### Computed surface energy, band gap, ionisation energy and mean nearest-neighbour distance for films with (10-10) faces that contain oxygen

The data set covers 6 films with (10-10) faces that contain oxygen. For each of them it gives the surface energy, band gap, ionisation energy and mean nearest-neighbour distance, calculated with PBEsol using Quantum ESPRESSO 7.5.

| crystal | crystal structure | film | surface energy (J/m²) | band gap (eV) | ionisation energy (eV) | mean nearest-neighbour distance (Å) |
|---|---|---|---|---|---|---|
| BaZnO2(10-10) | P3_121 | 6.8 Å | 0.882 | 1.99 | 4.2 | 2.050 |
| AlInCu2O4(10-10) | P-3m1 | 10.6 Å | 0.546 | 0.47 | 4.9 | 1.880 |
| Al2GaInO6(10-10) | P-3m1 | 5.5 Å | 1.005 | 1.74 | 6.3 | 1.865 |
| ScGa2InO6(10-10) | P-3m1 | 11.5 Å | 1.027 | 1.89 | 6.4 | 1.961 |
| BeO(10-10) | wurtzite | 14.0 Å | 1.524 | 5.77 | 7.1 | 1.606 |
| SiO2(10-10) | P3_121 | 5.7 Å | 1.992 | 3.46 | 8.6 | 1.589 |

Crystals with a higher surface energy mostly have a larger band gap as well, though the rule does not hold for every pair. Against this tendency, Al2GaInO6(10-10) has a higher surface energy than BaZnO2(10-10) (1.005 J/m² against 0.882 J/m²) but a smaller band gap (1.74 eV against 1.99 eV).